## The defect formation energy and gap between filled and empty levels of point defects in crystals that contain cadmium

The table below lists the defect formation energy and gap between filled and empty levels of 12 point defects in crystals that contain cadmium, all calculated with PBEsol in VASP.

| crystal | crystal structure | defect | defect formation energy (eV) | gap between filled and empty levels (eV) |
|---|---|---|---|---|
| Zn2CdTe3 | P3m1 | F interstitial, cell of 25 atoms | -1.891 | 0.00 |
| Cd3HgSe4 | Pm | Cd-on-Hg antisite, −1.2% biaxial strain in the (100) plane, cell of 32 atoms | -0.762 | 0.18 |
| CdZnS2 | P3m1 | Zn-on-Cd antisite (site 3 of 3), cell of 36 atoms | -0.494 | 1.27 |
| Cd3SeS2 | Imm2 | S-on-Se antisite, cell of 30 atoms | -0.124 | 0.80 |
| Zn2Cd2Se3S | Pm | S-on-Se antisite (site 3 of 3), cell of 32 atoms | -0.101 | 0.84 |
| Zn2Cd2SeS3 | P3m1 | Cd-on-Zn antisite (next to 4 S), cell of 32 atoms | 0.243 | 1.14 |
| ZnCdSi2O6 | R3 | Cd-on-Zn antisite, cell of 40 atoms | 0.882 | 2.97 |
| Sr4CdHgGe2 | R-3m | Sr vacancy (next to 3 Cd, 4 Ge and 1 Hg), cell of 31 atoms | 1.029 | 0.00 |
| ZnCd3Te4 | P-43m | Cd interstitial, cell of 33 atoms | 1.670 | 0.47 |
| Cd5HgS6 | P3m1 | S vacancy (site 2 of 6), cell of 35 atoms | 2.636 | 0.84 |
| ZnCdSeS | Pmm2 | S vacancy, +0.75% biaxial strain in the (100) plane, cell of 31 atoms | 2.879 | 1.50 |
| Ba3CdF8 | Pm | F vacancy (site 6 of 8), cell of 23 atoms | 5.618 | 0.00 |

No crystal in the table exceeds the defect formation energy of the F vacancy in Ba3CdF8, at 5.618 eV, and none falls below that of the F interstitial in Zn2CdTe3, at -1.891 eV. Whatever the gap between filled and empty levels, the defect formation energy seems to go its own way in this table.